### Results for crystals that contain chromium: net spin moment per atom and density of states near the Fermi level

The 16 crystals that contain chromium in the table below were calculated with rSCAN in VASP 6.6.1, and for each we give the net spin moment per atom and density of states near the Fermi level. The crystal structures had been relaxed with PBEsol before these calculations.

```
crystal            net moment per atom (μB)  DOS within 0.2 eV of the Fermi level (states/eV per atom)
TaCr2AlSe6 (R3)                        0.41                                                       0.29
CrMoN2 (P-6m2)                         0.38                                                       0.62
Ti4CrN5 (Immm)                         0.23                                                       0.37
CrCdO2 (P2_1/m)                        0.92                                                       0.24
Cr2AlAs (P2_1)                         0.83                                                       0.80
CrSb (NiAs type)                       1.50                                                       0.41
TiNbCrN3 (P3m1)                        0.40                                                       0.34
CrCuTe2 (P-3m1)                        0.77                                                       0.28
Zr2Ti2CrN5 (Immm)                      0.29                                                       0.34
NbCr2AlSe6 (R3)                        0.40                                                       0.25
Nb4CrN5 (P-6m2)                        0.10                                                       0.24
HfTiCrN3 (Imm2)                        0.37                                                       0.30
CrAuTe2 (P-3m1)                        0.81                                                       0.34
CrAgTe2 (P-3m1)                        0.76                                                       0.27
Hf2Cr3N5 (I4/mmm)                      0.85                                                       0.23
TaCrC2 (R-3m)                          0.55                                                       0.35
```

At the top end of the net spin moment per atom values sits CrSb with 1.50 μB. At the bottom end is Nb4CrN5 with 0.10 μB. Comparing the net spin moment per atom with the density of states near the Fermi level, no clear trend emerges across these crystals. In the series CrCuTe2 0.77 μB, CrAgTe2 0.76 μB, CrAuTe2 0.81 μB, where only one element changes down its group, the net spin moment per atom neither rises nor falls consistently.